Calculated band gap and effective hole mass of crystals that contain silicon

Using GPAW at the PBEsol level, we calculated the band gap and effective hole mass of 9 crystals that contain silicon. The results are tabulated below. The mean atomic mass column is taken from the formula rather than from the calculations.

| crystal | structure | band gap (eV) | hole mass (mₑ) | mean atomic mass (u) |
|---|---|---|---|---|
| CsAlSiO4 | Pnc2 | 3.83 | 4.8 | 36 |
| Mg2SiGeN4 | P2_1 | 3.44 | 1.6 | 26 |
| SiGe2SnO8 | C2 | 2.93 | 3.2 | 35 |
| ZrHf2Si3N8 | P1 | 2.60 | 1.5 | 46 |
| Zn4SiGe3N8 | P1 | 2.27 | 0.6 | 39 |
| ZrSi2GeSn2N8 | Pm | 1.36 | 1.2 | 41 |
| SiPbS4 | I-4 | 0.86 | 0.6 | 61 |
| TiSi2C3 | I-4m2 | 0.76 | 0.7 | 23 |
| Ru2Si3 | P-4c2 | 0.36 | 0.4 | 57 |

At 4.8 mₑ, the effective hole mass of CsAlSiO4 is the largest in the set. At the other end, Ru2Si3 has an effective hole mass of 0.4 mₑ. On the whole, the effective hole mass tends to rise with the band gap. The tendency does not hold for Zn4SiGe3N8 and TiSi2C3. The band gap is 2.27 eV for Zn4SiGe3N8 and 0.76 eV for TiSi2C3, while the effective hole mass is 0.6 mₑ and 0.7 mₑ respectively, so the effective hole mass of Zn4SiGe3N8 is smaller.

The band gaps from PBEsol should be read as typically smaller than the measured ones.